This table gives the distance to the site's neighbours and maximum gap near the Fermi level of 13 calcium-doped crystals. Every value was computed with PBEsol using VASP.

\begin{tabular}{lrrrr}
\hline
crystal & crystal structure & defect & mean distance to neighbours (Å) & max. gap near the Fermi level (eV) \\
\hline
MgTe & wurtzite & Ca-doped, cell of 36 atoms & 3.002 & 2.38 \\
NaCoCl3 & Cmcm & Ca-doped, cell of 30 atoms & 2.859 & 0.46 \\
YAlO3 & R32 & Ca-doped, cell of 40 atoms & 2.347 & 4.13 \\
K2PtH4 & I4/mmm & Ca-doped, cell of 28 atoms & 2.522 & 2.41 \\
BaO2 & I4/mmm & Ca-doped, cell of 24 atoms & 2.620 & 2.56 \\
Mg2Si & antifluorite & Ca-doped, cell of 24 atoms & 2.818 & 0.28 \\
YTaO4 & C2/c & Ca-doped, cell of 24 atoms & 2.407 & 4.02 \\
K2ZrO3 & Pnma & Ca-doped, cell of 24 atoms & 2.539 & 3.13 \\
SrC2S2N2 & C2/c & Ca-doped, cell of 28 atoms & 2.494 & 3.56 \\
Sr2ZrTiO6 & I4/m & Ca-doped, cell of 40 atoms & 2.806 & 2.71 \\
NaLi2H3 & P-3m1 & Ca-doped, cell of 54 atoms & 2.269 & 3.29 \\
Na2PdC2 & P-3m1 & Ca-doped, −1.2\% biaxial strain in the (0001) plane, cell of 30 atoms & 2.546 & 0.72 \\
LuYO3 & P3m1 & Ca-doped, cell of 30 atoms & 2.264 & 4.40 \\
\hline
\end{tabular}

Ca-doped MgTe has the largest distance to the site's neighbours in the table, at 3.002 Å, and Ca-doped LuYO3 the smallest, at 2.264 Å. Sorting by distance to the site's neighbours shows a tendency: the larger the distance to the site's neighbours, the smaller the maximum gap near the Fermi level, with some departures. Consider Ca-doped MgTe and Ca-doped Mg2Si. Although the distance to the site's neighbours of Ca-doped MgTe is larger (3.002 Å against 2.818 Å), its maximum gap near the Fermi level is larger: 2.38 eV against 0.28 eV. Averaged over the 3 crystals that contain yttrium, the distance to the site's neighbours is 2.339 Å. For the rest, it is 2.647 Å.